## Films that contain silicon: density of states near the Fermi level and work function

This table records the density of states near the Fermi level and work function calculated for 7 films that contain silicon. GPAW 26.7.0 was used with PBEsol throughout. The crystal structures had been relaxed with PBE before these calculations.

| crystal | crystal structure | film | DOS within 0.2 eV of the Fermi level (states/eV per atom) | work function (eV) |
|---|---|---|---|---|
| ZrHfSi2(010) | Pmc2_1 | 10.6 Å | 0.652 | 3.928 |
| TiSiN2(11-20) | R-3m | 6.9 Å | 0.376 | 4.170 |
| HfNiSi2(100) | Pmn2_1 | 7.7 Å | 0.404 | 4.229 |
| TiVSi4(110) | F222 | 6.1 Å | 0.876 | 4.271 |
| CoAuSi2(010) | Pmn2_1 | 11.0 Å | 0.353 | 4.705 |
| Cu2Au2SiSn3(010) | – | 11 Å, Si at the surface | 0.477 | 4.772 |
| CoNiSi2(010) | Pmn2_1 | 10.4 Å | 0.715 | 4.992 |

The densities of states near the Fermi level did not follow the work functions in any clear way. HfNiSi2(100) and TiVSi4(110) had nearly the same work function, 4.229 eV and 4.271 eV, but clearly different densities of states near the Fermi level, 0.404 states/eV per atom and 0.876 states/eV per atom. The density of states near the Fermi level ranged from 0.353 states/eV per atom for CoAuSi2(010) to 0.876 states/eV per atom for TiVSi4(110).